Using Quantum ESPRESSO 7.5 with PBE+D3(BJ), I obtained band gaps for 17 crystals that contain aluminium. These are listed in the table. Before these calculations, I had relaxed the crystal structures with PBE. The mean atomic mass is not a result of the calculations. It follows directly from the formula.

| crystal | structure | mean atomic mass (u) | band gap (eV) |
|---|---|---|---|
| AlGa2InAs4 | R3m | 72.62 | 0.0 |
| AlGaBi2 | P-4m2 | 128.67 | 0.0 |
| Al5SbAs2P2 | R3m | 46.85 | 0.4 |
| InAlN2 | P3m1 | 42.45 | 0.6 |
| Al2In2As3P | Fmm2 | 67.42 | 0.7 |
| AlInCu2O4 | Pnnm | 41.61 | 1.0 |
| Al5As3P2 | R3m | 42.16 | 1.4 |
| Al2AsP | R3m | 39.96 | 1.4 |
| Al3As2P | P3m1 | 43.63 | 1.4 |
| LiAlS2 | R3m | 24.51 | 1.5 |
| AlAs | zinc blende | 50.95 | 1.5 |
| Al3InP4 | P-43m | 39.96 | 1.8 |
| Al2GaN3 | Immm | 27.62 | 2.5 |
| AlBiO3 | R3m | 56.79 | 2.5 |
| AlN | wurtzite | 20.49 | 4.1 |
| NaAlO2 | R-3m | 20.49 | 4.7 |
| AlPO4 | P2_1 | 20.33 | 5.4 |

In most cases a higher mean atomic mass goes along with a smaller band gap. This does not hold for AlBiO3 and AlInCu2O4. Although AlBiO3 has the higher mean atomic mass (56.79 u against 41.61 u), its band gap of 2.5 eV is larger than that of AlInCu2O4, 1.0 eV. The mean band gap is 3.4 eV for the 4 crystals that contain oxygen and 1.3 eV for those that do not.